# Elastic constant C13 and longitudinal speed of sound for a set of crystals that contain aluminium

For 11 crystals that contain aluminium, the table gives the elastic constant C13 and longitudinal speed of sound. These are calculated values, obtained with LDA in CP2K.

| crystal | structure | C13 (GPa) | longitudinal speed of sound (km/s) |
|---|---|---|---|
| AlNiCu | P3m1 | 109.4 | 5.952 |
| Sc2AlN3 | P-3m1 | 102.2 | 10.129 |
| InAlN2 | P3m1 | 99.0 | 7.008 |
| Al5As2P3 | I-4m2 | 61.5 | 6.952 |
| ZnAl2SiAs4 | I-42m | 56.6 | 5.625 |
| AlInAs2 | P-4m2 | 51.2 | 4.801 |
| AlGa2SbP2 | P3m1 | 36.4 | 5.472 |
| AlIn2SbAs2 | P3m1 | 32.9 | 4.218 |
| AlGaSbP | P3m1 | 31.8 | 5.139 |
| Al3BiSbAs | P3m1 | 29.2 | 4.469 |
| Al2GaSb3 | P3m1 | 28.6 | 4.574 |

Looking down the table, you will see that a higher longitudinal speed of sound mostly comes with a higher elastic constant C13, although not in every case. Compare AlNiCu with InAlN2. The elastic constant C13 is 109.4 GPa for AlNiCu and 99.0 GPa for InAlN2, so AlNiCu has the higher elastic constant C13. Even so, its longitudinal speed of sound is lower: 5.952 km/s against 7.008 km/s. Among these crystals, 5 contain antimony. Their mean longitudinal speed of sound is 4.774 km/s, while the rest have a mean longitudinal speed of sound of 6.745 km/s. Of all entries, Sc2AlN3 has the highest longitudinal speed of sound (10.129 km/s) and AlIn2SbAs2 has the lowest longitudinal speed of sound (4.218 km/s).

A word of caution: whether all of these crystals can be made is not something these calculations show. Some of them have never left the paper.